## Calculated change in volume per atom and maximum gap near the Fermi level for point defects in crystals that contain oxygen

The table lists 12 point defects in crystals that contain oxygen with their change in volume per atom and maximum gap near the Fermi level, calculated with PBEsol in Quantum ESPRESSO 7.5.

```
crystal    crystal structure                                                             defect  change in volume (%)  max. gap near the Fermi level (eV)
MgZn5O6                   R3                                                           16.7% Cl                12.095                                 1.3
Mg2Zn3O5               I-4m2                                                              20% F                 5.885                                 0.5
BaSrZr2O6               Imm2                                                           8.33% Cl                 5.428                                 3.3
Mg2SiO4                P-3m1                                                             25% Na                 4.467                                 4.7
SiGeO4                  Cmmm  Al-doped, +1% biaxial strain in the (001) plane, cell of 24 atoms                 1.131                                 3.0
NaH3SO5                   Cc                                                               5% N                 0.529                                 3.4
Na3AgO                 Pm-3m                                         Hg-doped, cell of 35 atoms                 0.442                                 0.3
HfTiO4                    C2                                                               5% F                 0.362                                 2.8
AlCuO2                  R-3m                                         Si-doped, cell of 28 atoms                -0.082                                 1.5
ZnO              zinc blende                                                            12.5% N                -0.359                                 0.5
HfO2                P4_2/nmc                                         Ta-doped, cell of 24 atoms                -0.593                                 3.9
SrTiO3                   R3m                                                            14.3% V                -1.010                                 1.5
```

In this table, the maximum gap near the Fermi level and the change in volume per atom show no clear relation. A mean maximum gap near the Fermi level of 0.8 eV holds for the 3 crystals that contain zinc, against 2.7 eV for the rest. Mg2SiO4 with 25% Na has the largest maximum gap near the Fermi level in the table, 4.7 eV, and Hg-doped Na3AgO the smallest, 0.3 eV.